# Table of calculated maximum gap near the Fermi level, change in volume per atom and distance to the site's neighbours for point defects in crystals that contain aluminium

We calculated the maximum gap near the Fermi level, change in volume per atom and distance to the site's neighbours of 12 point defects in crystals that contain aluminium using r2SCAN as implemented in VASP, and the results are collected in the following table.

| crystal | crystal structure | defect | max. gap near the Fermi level (eV) | change in volume (%) | mean distance to neighbours (Å) |
|---|---|---|---|---|---|
| AlIn3As4 | P-43m | Te-doped, cell of 32 atoms | 0.60 | 2.6 | 2.8577 |
| AlInAs2 | I-42d | 25% Pb | 0.27 | 2.6 | 2.8012 |
| AlIn2Sb3 | I-4m2 | Ga-doped, cell of 30 atoms | 0.48 | −0.1 | 2.6961 |
| AlAs | zinc blende | 12.5% Sn | 0.89 | 3.3 | 2.6405 |
| Al4BAs5 | R3m | Mg-doped, cell of 30 atoms | 0.43 | 0.8 | 2.5342 |
| AlGa4AsP4 | R3m | Zn-doped, cell of 30 atoms | 1.52 | −0.2 | 2.3613 |
| Al2Ga3InP6 | P3m1 | 11.1% Si | 0.90 | −0.4 | 2.2920 |
| Al2Ga3InN6 | Pm | Pb-doped, cell of 24 atoms | 1.04 | 5.7 | 2.2278 |
| ScAlO3 | R3c | 25% Zr | 5.01 | 1.2 | 2.1796 |
| Al2O3 | R-3c | Li-doped, cell of 40 atoms | 6.87 | 1.0 | 2.0395 |
| ScAl3O6 | R3 | 8.33% N | 3.18 | 1.4 | 2.0026 |
| Al5GaN6 | P3m1 | 5.56% C | 3.63 | 0.9 | 1.9595 |

The data do not reveal a clear dependence of the distance to the site's neighbours on the change in volume per atom. The change in volume per atom ranges from −0.4 % for Al2Ga3InP6 with 11.1% Si to 5.7 % for Pb-doped Al2Ga3InN6.